**A table of work function and density of states near the Fermi level for films with (001) faces**

For 6 films with (001) faces, the work function and density of states near the Fermi level were calculated with BLYP in VASP, and the results are collected below. The geometries were taken from an earlier relaxation with PBE, a method different from the one used here.

| crystal | crystal structure | film | work function (eV) | DOS within 0.2 eV of the Fermi level (states/eV per atom) |
|---|---|---|---|---|
| TiCu(001) | P4/nmm | 11.8 Å | 3.81 | 1.173 |
| CrTe(001) | rock salt | 14.3 Å | 3.86 | 0.524 |
| ScP(001) | rock salt | 13.3 Å | 4.13 | 0.112 |
| ScBN2(001) | C2/m | 9.9 Å | 4.11 | 0.128 |
| TiSi2(001) | Fddd | 10.7 Å | 3.36 | 0.636 |
| Ti2N(001) | I4_1/amd | 6.7 Å | 3.23 | 0.729 |

The work function and the density of states near the Fermi level largely run against each other: a larger work function usually comes with a lower density of states near the Fermi level. TiCu(001) and TiSi2(001) provide a counterexample. The work function of TiCu(001) is larger (3.81 eV against 3.36 eV), but the density of states near the Fermi level of TiCu(001) is higher (1.173 states/eV per atom against 0.636 states/eV per atom). Of the crystals in the table, ScP(001) has the largest work function, at 4.13 eV, while Ti2N(001) has the smallest, at 3.23 eV.